Calculated elastic constant C33 and elastic constant C44 of crystals of space group P-6m2 that contain sulfur

Calculated with PET-MAD-S 1.6+D3(BJ) in UPET, the elastic constant C33 and elastic constant C44 of 6 crystals of space group P-6m2 that contain sulfur are summarized in the following table. From the formula alone, the mean atomic mass is fixed, so it is not a computed result.

| crystal | C33 (GPa) | C44 (GPa) | mean atomic mass (u) |
|---|---|---|---|
| Al4Se3S | 33.56 | 7.48 | 47.1 |
| Ga2SeS | 42.75 | 10.00 | 62.6 |
| Y4As2S3 | 139.17 | 31.02 | 66.8 |
| Ga4Se3S | 44.25 | 9.95 | 68.5 |
| GaInSeS | 38.11 | 10.43 | 73.9 |
| WMoSe2S2 | 57.29 | 22.76 | 83.6 |

The elastic constant C44 ranges from 7.48 GPa for Al4Se3S to 31.02 GPa for Y4As2S3. There is a clear tendency for the elastic constant C44 to be higher in crystals whose elastic constant C33 is higher. Exceptions do occur. Ga4Se3S has a higher elastic constant C33 than GaInSeS (44.25 GPa against 38.11 GPa), yet its elastic constant C44 is lower (9.95 GPa against 10.43 GPa). The 3 crystals that contain gallium have a mean elastic constant C44 of 10.13 GPa, compared with 20.42 GPa for the rest.